Log entry: minimum optical phonon frequency and volume per atom of crystals of space group P3m1

For 8 crystals of space group P3m1 I ran PET-OMat-S+D3(BJ) calculations in UPET to get the minimum optical phonon frequency and volume per atom. The values are in the table. The mean atomic mass is fixed by the formula, so it is not part of the calculated results.

```json
[
  {"crystal": "Zn2CdTeSe2", "min. optical phonon at Γ (cm⁻¹)": 27.25, "mean atomic mass (u)": 88.12, "volume per atom (Å³)": 26.512},
  {"crystal": "In3AsP2", "min. optical phonon at Γ (cm⁻¹)": 39.79, "mean atomic mass (u)": 80.22, "volume per atom (Å³)": 26.541},
  {"crystal": "HfGeSn3Se5S5", "min. optical phonon at Γ (cm⁻¹)": 12.47, "mean atomic mass (u)": 77.49, "volume per atom (Å³)": 23.213},
  {"crystal": "Al2Ga4Sb3As3", "min. optical phonon at Γ (cm⁻¹)": 29.39, "mean atomic mass (u)": 76.91, "volume per atom (Å³)": 25.752},
  {"crystal": "Zn3HgS4", "min. optical phonon at Γ (cm⁻¹)": 31.05, "mean atomic mass (u)": 65.62, "volume per atom (Å³)": 20.945},
  {"crystal": "NaLi5Bi2", "min. optical phonon at Γ (cm⁻¹)": 37.41, "mean atomic mass (u)": 59.46, "volume per atom (Å³)": 21.144},
  {"crystal": "V2Sn2SeS7", "min. optical phonon at Γ (cm⁻¹)": 20.01, "mean atomic mass (u)": 53.56, "volume per atom (Å³)": 20.101},
  {"crystal": "BaBeS2", "min. optical phonon at Γ (cm⁻¹)": 48.44, "mean atomic mass (u)": 52.62, "volume per atom (Å³)": 24.883}
]
```

Where the mean atomic mass is higher, the volume per atom is usually larger too. The rule is not strict. I note Zn3HgS4 as an exception. Against BaBeS2, it has the higher mean atomic mass (65.62 u against 52.62 u), while its volume per atom is smaller (20.945 Å³ against 24.883 Å³). The mean atomic mass hardly separates V2Sn2SeS7 from BaBeS2 (53.56 u against 52.62 u), while the volume per atom does: 20.101 Å³ against 24.883 Å³. I get the smallest volume per atom for V2Sn2SeS7 (20.101 Å³) and the largest volume per atom for In3AsP2 (26.541 Å³).